**Calculated formation energy and net spin moment per atom of crystals of three elements**

Table 1 lists the formation energy and net spin moment per atom of 15 crystals of three elements, calculated at the PBE+U level with VASP 6.6.1. Only the mean atomic mass is derived from the formula, not from the calculations.

```
crystal            formation energy (eV/atom)  net moment per atom (μB)  mean atomic mass (u)
Gd5In3Cu2 (Cmcm)                        -0.30                     3.783                   126
LiGd4Sn15 (R-3m)                        -0.36                     0.000                   121
Gd3Fe4Ge4 (Immm)                        -0.44                     1.207                    90
Cs2MnO2 (Ibam)                          -1.55                     0.000                    71
EuAl8Fe4 (I4/mmm)                       -0.33                     0.074                    45
HfCoF6 (Cmme)                           -3.40                     0.000                    44
Sr3Ni2O6 (R-3c)                         -2.20                     0.182                    43
ZnNi2O4 (I4_1/a)                        -1.24                     0.286                    35
ZnCo4O7 (C2/c)                          -1.29                     0.000                    34
NbCoF7 (P2_1/m)                         -2.98                     0.333                    32
LaGdB12 (P4/mmm)                        -0.49                     0.000                    30
V4SnO12 (C2)                            -2.23                     0.000                    30
Mn6O5F7 (C2)                            -2.45                     1.389                    30
LiFe5F12 (Cmmm)                         -2.67                     0.278                    29
MgFeF5 (C2/c)                           -3.13                     0.000                    25
```

Separating the 4 crystals that contain gadolinium from the rest gives mean net spin moments per atom of 1.248 μB and 0.231 μB, respectively. No clear relation between formation energy and net spin moment per atom is apparent in this table.